# Substitution energy, change in volume per atom and distance to the site's neighbours across oxygen-doped crystals

These are calculated values, not measured ones: substitution energy, change in volume per atom and distance to the site's neighbours for 10 oxygen-doped crystals, computed with r2SCAN+D3(BJ)-ATM using the unnamed plane-wave code.

\begin{tabular}{lrrrrr}
\hline
crystal & crystal structure & defect & substitution energy (eV) & change in volume (\%) & mean distance to neighbours (Å) \\
\hline
ZrN & rock salt & O-doped, cell of 54 atoms & -1.423 & 0.07 & 2.3728 \\
TaW2Mo2N5 & P3m1 & O-doped, cell of 40 atoms & -0.520 & 0.93 & 2.3271 \\
Zr3CN & R3c & O-doped, cell of 30 atoms & -4.201 & -0.64 & 2.3133 \\
Hf4InN3 & P6\_3/mmc & O-doped, cell of 48 atoms & -0.547 & 0.08 & 2.2952 \\
YAl3In2N6 & P3m1 & O-doped, cell of 48 atoms & -2.440 & -0.38 & 2.2687 \\
Ti5C2N3 & C2/m & O-doped, cell of 30 atoms & -3.624 & -0.21 & 2.1972 \\
InSbS & C2/m & O-doped, cell of 36 atoms & -0.883 & -0.91 & 2.1334 \\
ScB2 & P6/mmm & O-doped, cell of 24 atoms & -0.547 & 0.72 & 2.0681 \\
Ba2MgP2 & Ibam & O-doped, cell of 30 atoms & -1.154 & -2.80 & 2.0353 \\
AlN & wurtzite & O-doped, +2.4\% biaxial strain in the (0001) plane, cell of 48 atoms & 0.554 & 0.52 & 1.9767 \\
\hline
\end{tabular}

Of all entries, O-doped AlN has the highest substitution energy (0.554 eV), while the substitution energy of O-doped Zr3CN is lowest (-4.201 eV). There is a tendency for the change in volume per atom to be larger where the substitution energy is higher. Compare O-doped InSbS with O-doped Ti5C2N3: at -0.883 eV against -3.624 eV, the substitution energy of O-doped InSbS is higher, while its change in volume per atom of -0.91 % is smaller than the -0.21 % of O-doped Ti5C2N3. O-doped Ba2MgP2 and O-doped Zr3CN are another exception: O-doped Ba2MgP2 has the higher substitution energy (-1.154 eV against -4.201 eV), yet its change in volume per atom is smaller, at -2.80 % compared with -0.64 % for O-doped Zr3CN.

Only neutral defects are considered, with the pure elements as the source and sink of atoms.